### Minimum direct gaps of crystals of space group Pnnm

Calculations with PBE in Quantum ESPRESSO 7.5 supply the minimum direct gaps of 7 crystals of space group Pnnm, which the following table sets side by side. The atomic positions and cell shapes are relaxed beforehand with PBEsol. Unlike the other columns, the mean atomic mass needs no calculation beyond the formula itself.

| crystal | minimum direct gap (eV) | mean atomic mass (u) |
|---|---|---|
| RuAs2 | 0.8 | 84 |
| FeTe2 | 0.7 | 104 |
| FeAs2 | 0.5 | 69 |
| FeP2 | 0.7 | 39 |
| CaBr2 | 4.6 | 67 |
| RuP2 | 1.0 | 54 |
| InS | 1.6 | 73 |

- In these crystals, the minimum direct gap does not follow the mean atomic mass in any clear way.
- Between FeAs2, at 0.5 eV, and CaBr2, at 4.6 eV, lie the minimum direct gaps of all the other crystals.
- Among the crystals, 3 contain iron. Their mean minimum direct gap is 0.6 eV, against 2.0 eV for all the others.